# Data on surface energy and band gap for films that contain gallium

Using Quantum ESPRESSO at the PBEsol level, we calculated the surface energy and band gap of 8 films that contain gallium. The table summarizes the results.

| crystal | crystal structure | film | surface energy (J/m²) | band gap (eV) |
|---|---|---|---|---|
| GaAl3N4(100) | Pmn2_1 | 7.8 Å | 2.3 | 2.47 |
| Al2Ga3P4N(11-20) | R3m | 3.7 Å | 0.6 | 2.26 |
| AlGaInSb3(100) | Imm2 | 8.9 Å | 0.5 | 0.60 |
| AlGa4P5(100) | I-4m2 | 5.8 Å | 1.0 | 0.31 |
| AlGa4As5(11-20) | R3m | 6.0 Å | 0.8 | 0.17 |
| Ga5SbAs2P2(010) | Cm | 6.0 Å | 0.7 | 0.15 |
| ScGa4Mo2(101) | I4/mmm | 8.2 Å | 1.6 | 0.00 |
| Ga2AsP(001) | C2/m | 20.0 Å | 1.0 | 0.00 |

Among these crystals, the surface energy of GaAl3N4(100) is highest, at 2.3 J/m². That of AlGaInSb3(100) is lowest, at 0.5 J/m². The data give no clear link between the surface energy and the band gap.